### Crystals that contain tin: formation energy, longitudinal speed of sound and transverse speed of sound

The table lists the formation energy, longitudinal speed of sound and transverse speed of sound of 8 crystals that contain tin, as calculated with PBE in GPAW. The mean atomic mass column follows directly from the formula, not from the calculations.

```
crystal    structure  formation energy (eV/atom)  longitudinal speed of sound (km/s)  transverse speed of sound (km/s)  mean atomic mass (u)
Sn5C3          P-43m                        0.94                                 4.5                               2.4                  78.7
SnS        rock salt                       −0.41                                 4.3                               2.5                  75.4
SiSn            Imm2                        0.15                                 4.6                               2.6                  73.4
BeSnAs2          R3m                       −0.11                                 4.7                               2.8                  69.4
Li2LaSn      Heusler                       −0.49                                 4.0                               2.4                  67.9
MgSnN2         P-4m2                       −0.31                                 6.4                               3.5                  42.8
Mg6SiGeSn       Imm2                       −0.19                                 5.8                               3.6                  40.6
Ge2SnO6           C2                       −1.50                                 3.5                               2.0                  40.0
```

Crystals with a higher longitudinal speed of sound tend to have a higher transverse speed of sound as well. Sn5C3 does not follow this tendency. Compared with SnS, it has the higher longitudinal speed of sound (4.5 km/s against 4.3 km/s), but the lower transverse speed of sound (2.4 km/s against 2.5 km/s). A longitudinal speed of sound of 6.4 km/s is calculated for MgSnN2, the highest value in the table. The lowest, 3.5 km/s, belongs to Ge2SnO6.